The table that follows reports the surface energy and mean nearest-neighbour distance of 14 films that contain silver, each calculated with PET-OMAD-S in UPET.

\begin{tabular}{lrrrr}
\hline
crystal & crystal structure & film & surface energy (J/m²) & mean nearest-neighbour distance (Å) \\
\hline
ZnAg3(111) & Cu3Au type & 6.9 Å & 1.0 & 2.80 \\
Cu2AgPt(110) & Pmm2 & 6.6 Å & 1.4 & 2.57 \\
Ag2GeO3(100) & Pmmn & 6.1 Å & 0.6 & 1.87 \\
Na2Ag3Cl5(010) & C2/m & 7.9 Å & 0.3 & 2.57 \\
LiAg2(0001) & P-3m1 & 20.5 Å & 0.7 & 2.74 \\
LiAgCl2(110) & P4/mmm & 5.3 Å & 0.1 & 2.52 \\
AgP2(001) & P2\_1/c & 14.2 Å & 1.1 & 2.26 \\
Ti3Ag(0001) & P6\_3/mmc & 7.2 Å & 1.8 & 2.80 \\
LiTa2AgTe6(010) & C2/m & 5.5 Å & 0.8 & 2.72 \\
Li2CdAg(100) & F-43m & 6.9 Å & 0.7 & 2.73 \\
Al2CuAg(010) & Cm & 5.9 Å & 1.2 & 2.54 \\
LaAgSO(100) & P4/nmm & 4.0 Å & 0.5 & 2.38 \\
TaAgW3(010) & Cm & 4.6 Å & 2.5 & 2.62 \\
YAgTe2(100) & P-42\_1m & 6.9 Å & 0.4 & 2.80 \\
\hline
\end{tabular}

Of all the entries, TaAgW3(010) reaches the highest surface energy, 2.5 J/m², whereas LiAgCl2(110) shows the lowest, 0.1 J/m². Sorting the crystals by mean nearest-neighbour distance brings no visible order to their surface energy. LiAgCl2(110) and Al2CuAg(010) have nearly the same mean nearest-neighbour distance (2.52 Å and 2.54 Å), but their surface energy differs clearly, at 0.1 J/m² and 1.2 J/m².